The table lists the maximum atomic spin moment and gap between filled and empty levels of 7 point defects in crystals that contain germanium. All values were calculated with PBE+D3 in VASP 6.6.1. The crystal structures had been relaxed with PBEsol before these calculations.

```
crystal,crystal structure,defect,max. spin moment of an atom (μB),gap between filled and empty levels (eV)
SiGeO4,P2_1,"Ge vacancy, cell of 23 atoms",0.8,1.15
Si3GeO8,C2,"Si vacancy (site 2 of 2), cell of 47 atoms",0.7,0.67
Si2GeO6,C2,"Ge vacancy, cell of 35 atoms",0.7,0.33
Si5GeN8,Pm,"C-doped, cell of 28 atoms",0.4,0.62
Si2GeN4,P2_1/m,"O-doped, cell of 28 atoms",0.3,0.23
Si3Ge3N8,R3,"N vacancy (next to 3 Ge), cell of 27 atoms",0.1,0.00
Ge3N4,I-43d,"N vacancy, cell of 27 atoms",0.1,0.00
```

We can split the table in two. The 4 crystals that contain nitrogen average 0.2 μB in maximum atomic spin moment. The others average 0.7 μB. There is a trend between the gap between filled and empty levels and the maximum atomic spin moment. Crystals with a larger gap between filled and empty levels mostly show a larger maximum atomic spin moment. An exception is C-doped Si5GeN8. Its gap between filled and empty levels of 0.62 eV is larger than the 0.33 eV of the Ge vacancy in Si2GeO6. Its maximum atomic spin moment of 0.4 μB is smaller than the 0.7 μB of the Ge vacancy in Si2GeO6.